Crystals of space group Pmmm and their calculated Young's modulus and bulk modulus

The table lists the Young's modulus and bulk modulus of 15 crystals of space group Pmmm. All values were calculated with MACE-MPA-0 in MACE.

| crystal | Young's modulus (GPa) | bulk modulus (GPa) |
|---|---|---|
| AuPd3Pt | 131.3 | 162.21 |
| ZrHfGe2O8 | 240.4 | 189.38 |
| Hf3VN4 | 314.3 | 258.16 |
| Ti3VSi4 | 131.2 | 137.72 |
| BaSrTiMnO6 | 231.0 | 146.35 |
| Fe3Co4Pt5 | 255.0 | 214.07 |
| Al7NiCu4 | 130.9 | 102.50 |
| Nb3WO8 | 176.8 | 201.43 |
| Li7InO4 | 71.0 | 56.06 |
| Co3Pd | 233.7 | 178.68 |
| TiIrO4 | 174.2 | 212.65 |
| Al7Pt | 76.1 | 102.95 |
| Hf4AlGa3 | 145.9 | 108.90 |
| Ti3WSi4 | 149.2 | 172.19 |
| TiCoCuPt | 242.3 | 201.49 |

Hf3VN4 has the highest Young's modulus in the table, at 314.3 GPa. Li7InO4 has the lowest, at 71.0 GPa. Crystals with a higher bulk modulus mostly have a higher Young's modulus as well. TiIrO4 and ZrHfGe2O8 go against this tendency. The bulk modulus of TiIrO4 is higher, at 212.65 GPa against 189.38 GPa. Yet its Young's modulus is lower, at 174.2 GPa against 240.4 GPa.